Crystals of space group R-3m, bulk modulus and mean nearest-neighbour distance from calculation

The bulk modulus and mean nearest-neighbour distance of 18 crystals of space group R-3m were calculated with PET-OMat-S in UPET 0.3.1 and are tabulated below.

```
crystal	bulk modulus (GPa)	mean nearest-neighbour distance (Å)
Rb2K2PCl	9.37	3.2886
Pb2Se3S	25.48	2.8023
MnFe3	170.11	2.4378
Zn2Ni3O5	180.77	2.1296
Ni3Ag2P	147.53	2.4232
Ta4CrC5	278.17	2.1921
V5C2N3	283.22	2.0590
YInN2	151.91	2.4015
Li3Ni3RuO8	88.18	1.9907
Pb5TeSe4	43.33	3.1317
Ca10As5Br4Cl	30.44	2.9839
NiCu4	155.09	2.5198
Fe2CoNi	166.49	2.5103
LiVTe2	33.02	2.8297
ZnAl4	73.93	2.8202
Zr4HfN5	238.71	2.2792
Ru3Sn2	151.58	2.7361
Fe2TeSe	132.08	2.4605
```

Bulk modulus and mean nearest-neighbour distance tend to move in opposite directions, a higher bulk modulus mostly going with a smaller mean nearest-neighbour distance. The tendency does not hold for MnFe3 and Li3Ni3RuO8: the bulk modulus of MnFe3 is higher (170.11 GPa against 88.18 GPa), while its mean nearest-neighbour distance is larger (2.4378 Å against 1.9907 Å). Crystals that contain nitrogen, 3 in number, average a bulk modulus of 224.61 GPa, the others 112.37 GPa.